Below are calculated electron affinity, ionisation energy and minimum direct gap for 7 films with (110) faces. The values come from PBEsol calculations run in VASP. The crystal structures had been relaxed beforehand with r2SCAN.

| crystal | crystal structure | film | electron affinity (eV) | ionisation energy (eV) | minimum direct gap (eV) |
|---|---|---|---|---|---|
| NbN(110) | I4_1md | 17.5 Å | 2.708 | 2.96 | 0.28 |
| ZrCoBi(110) | half-Heusler | 8.8 Å | 3.836 | 4.09 | 0.26 |
| InSb(110) | zinc blende | 9.3 Å | 3.889 | 4.60 | 0.76 |
| Pb7SeS6(110) | C2/m | 8.3 Å | 3.607 | 4.74 | 1.17 |
| MgO(110) | rock salt | 6.0 Å | 2.730 | 4.75 | 2.02 |
| SiGe(110) | zinc blende | 4.0 Å, H-capped | 2.862 | 4.94 | 2.08 |
| AgGaS2(110) | I-42d | 8.2 Å | 4.261 | 6.00 | 1.82 |

The minimum direct gap follows the ionisation energy in most cases: a higher ionisation energy, a larger minimum direct gap. Compare ZrCoBi(110) and NbN(110): ionisation energy 4.09 eV and 2.96 eV, minimum direct gap 0.26 eV and 0.28 eV. Despite the higher ionisation energy, ZrCoBi(110) has the smaller minimum direct gap. The largest minimum direct gap belongs to SiGe(110) and the smallest minimum direct gap to ZrCoBi(110).